### The density, minimum optical phonon frequency, maximum zone-centre phonon frequency without LO shift and volume per atom of selected crystals that contain tellurium, as calculated

This data set lists the density, minimum optical phonon frequency, maximum zone-centre phonon frequency without LO shift and volume per atom of 8 crystals that contain tellurium, all calculated with rVV10 in the unnamed plane-wave code.

```
crystal,structure,density (g/cm³),min. optical phonon at Γ (cm⁻¹),"max. phonon at Γ, no LO shift (cm⁻¹)",volume per atom (Å³)
Te2H16C11,P-1,2.280,21.6,3024.04,10.134
Sn4TeS7,P3m1,4.684,-140.7,317.36,24.425
InGeTe3,R-3,5.756,27.4,256.48,32.901
Ti3Te5Se,R3,5.843,85.0,255.91,27.174
GaInTe3,Cmc2_1,5.629,21.9,209.32,33.475
V2Ge2Te5,P-3m1,6.007,-44.0,176.83,27.185
In2Bi2Sb2Te9,C2/m,6.592,27.5,144.98,34.252
Pb2Bi2Te5,P-3m1,7.405,23.8,128.88,36.635
```

- Of all entries, Pb2Bi2Te5 has the largest volume per atom, at 36.635 Å³, while Te2H16C11 has the smallest volume per atom, at 10.134 Å³.
- The maximum zone-centre phonon frequencies without LO shift and volumes per atom in the table broadly move in opposite directions, so that a crystal with a higher maximum zone-centre phonon frequency without LO shift usually has a smaller volume per atom.
- One departure from this trend is InGeTe3: its maximum zone-centre phonon frequency without LO shift of 256.48 cm⁻¹ is higher than that of Ti3Te5Se (255.91 cm⁻¹), yet its volume per atom, 32.901 Å³, is larger than the 27.174 Å³ of Ti3Te5Se.
- Splitting the table into the 3 crystals that contain indium and all others gives mean volumes per atom of 33.543 Å³ and 25.111 Å³, respectively.

By convention, imaginary phonon frequencies appear in the tables as negative values, so a negative entry signals that the structure is unstable in this form.